The following table gives calculated values of defect formation energy and outward shift of the neighbours for 9 zirconium vacancies. The calculations were carried out in SevenNet at the SevenNet-l3i5 level.

| crystal | crystal structure | defect | defect formation energy (eV) | mean outward shift of neighbours (Å) |
|---|---|---|---|---|
| Zr2CuSb3 | P-4m2 | Zr vacancy, cell of 23 atoms | 2.24 | -0.071 |
| ZrCo2 | cubic Laves | Zr vacancy, cell of 23 atoms | 1.66 | -0.065 |
| ZrTaIr2Si2 | Pmn2_1 | Zr vacancy, cell of 23 atoms | 3.13 | -0.046 |
| ZrMoN2 | P-6m2 | Zr vacancy, cell of 31 atoms | 2.75 | -0.020 |
| ZrTaS4 | – | Zr vacancy, sheet, cell of 35 atoms | 4.41 | -0.013 |
| ZrTi2C3 | P-3m1 | Zr vacancy, cell of 23 atoms | 7.31 | 0.046 |
| BaZrO3 | cubic perovskite | Zr vacancy, cell of 39 atoms | 15.57 | 0.081 |
| Zr6CN5 | P2/m | Zr vacancy (site 1 of 4), cell of 23 atoms | 3.34 | 0.127 |
| ZrO2 | I4_1/amd | Zr vacancy, cell of 29 atoms | 6.63 | 0.207 |

The outward shift of the neighbours of the Zr vacancy in ZrO2, 0.207 Å, is the largest in the set, whereas that of the Zr vacancy in Zr2CuSb3, -0.071 Å, is the smallest. As a rule, though not without exceptions, the crystals with a higher defect formation energy are also those with a larger outward shift of the neighbours. One pair that departs from this trend is the Zr vacancy in ZrTi2C3 and the Zr vacancy in Zr6CN5. Although the defect formation energy of the Zr vacancy in ZrTi2C3 is higher (7.31 eV compared with 3.34 eV), its outward shift of the neighbours of 0.046 Å is smaller than the 0.127 Å found for the Zr vacancy in Zr6CN5. Each defect is taken as neutral, and its energy is counted for atoms exchanged with the pure elements.